**Films that contain zirconium compared by mean nearest-neighbour distance and surface energy**

Below are the mean nearest-neighbour distance and surface energy of 13 films that contain zirconium. Each value was computed with MACE-MPA-0+D3(BJ) in MACE.

| crystal | crystal structure | film | mean nearest-neighbour distance (Å) | surface energy (J/m²) |
|---|---|---|---|---|
| ZrSnO4(001) | I4_1/amd | 3.4 Å | 1.8421 | 1.6 |
| ZrGeO4(100) | I-4m2 | 5.7 Å | 1.8766 | 0.9 |
| ZrTiO4(100) | C2/m | 12.1 Å | 1.9307 | 1.0 |
| ZrZnO3(11-20) | R3c | 5.3 Å | 1.9716 | 1.4 |
| ZrO2(100) | P4_2/mnm | 9.8 Å | 2.0286 | 1.3 |
| Li2ZrO3(010) | C2/c | 13.6 Å | 2.0405 | 2.5 |
| ZrTiPb2O6(010) | Amm2 | 16.0 Å | 2.0486 | 1.0 |
| ZrHfO4(010) | Pc | 15.1 Å | 2.0787 | 1.9 |
| Sr2ZrHfO6(100) | I4/m | 5.7 Å | 2.0961 | 1.3 |
| BaZrO3(100) | I4/mcm | 9.0 Å | 2.1758 | 1.4 |
| ZrS2(100) | Pca2_1 | 6.4 Å | 2.4366 | 1.3 |
| ZrHfSe4(100) | I-4m2 | 10.5 Å | 2.5454 | 0.4 |
| ZrPdSn(110) | half-Heusler | 11.2 Å | 2.7144 | 1.9 |

The table shows no clear relation between mean nearest-neighbour distance and surface energy.